### Summary of calculated formation energy, band gap and net spin moment per atom in crystals that contain tellurium

For 7 crystals that contain tellurium, the table gives the formation energy, band gap and net spin moment per atom. These are calculated values, obtained with PBE in VASP 6.6.1.

```
crystal      structure  formation energy (eV/atom)  band gap (eV)  net moment per atom (μB)
MnPbTe2           C2/m                     -0.2228           0.00                      0.00
MoTe2             Pa-3                      0.0914           0.00                      0.67
Mn2Hg2Te3Se       P3m1                     -0.2102           0.00                      0.71
KTiTeO            Pmm2                     -1.3833           0.00                      0.27
Zn2CoTe3          Imm2                     -0.2092           0.00                      0.43
CoNi2TeO6           R3                     -0.8258           0.00                      0.30
CrNiTe2           Imm2                     -0.0771           0.00                      0.77
```

- The formation energy is highest for MoTe2, with 0.0914 eV/atom, and lowest for KTiTeO, with -1.3833 eV/atom.
- The net spin moment per atom and the formation energy tend to move in the same direction here, so crystals with a larger net spin moment per atom generally have a higher formation energy.
- Compare Mn2Hg2Te3Se and MoTe2. The net spin moment per atom is larger for Mn2Hg2Te3Se (0.71 μB against 0.67 μB), but the formation energy of Mn2Hg2Te3Se is lower (-0.2102 eV/atom against 0.0914 eV/atom), contrary to the trend.